# Calculated band gap and effective electron mass for crystals of space group I-4m2

The values of band gap and effective electron mass shown here for 11 crystals of space group I-4m2 were obtained from calculations with LDA, run in GPAW. The geometries of the crystals come from an earlier relaxation with PBEsol. The mean atomic mass in the table comes from the formula of each crystal rather than from the calculations.

```
crystal    band gap (eV)  mean atomic mass (u)  electron mass (mₑ)
YTaSi2O8            3.38                  37.8                1.85
MgScSe2I            1.49                  70.8                0.59
ZrSi2GeO8           1.26                  29.0                0.37
Al2InAs2P           1.10                  58.3                0.09
KLiZnTe2            1.37                  73.3                0.15
KLiMgTe2            1.94                  65.1                0.19
YTaSiGeO8           3.41                  41.5                1.63
KLiHgTe2            0.43                 100.4                0.07
NbInGe2O8           3.11                  40.1                1.27
BaCaCu4O4           1.56                  49.6                0.37
Mg3Te2S             1.94                  60.0                0.20
```

The effective electron mass ranges from 0.07 mₑ for KLiHgTe2 to 1.85 mₑ for YTaSi2O8. As a rule, though not without exceptions, the band gap is larger for crystals whose effective electron mass is larger. The tendency does not hold for MgScSe2I and KLiMgTe2. Although the effective electron mass of MgScSe2I is larger (0.59 mₑ compared with 0.19 mₑ), its band gap of 1.49 eV is smaller than the 1.94 eV of KLiMgTe2. Of the crystals in the table, 3 contain silicon. Their mean effective electron mass is 1.28 mₑ, against 0.37 mₑ for the others.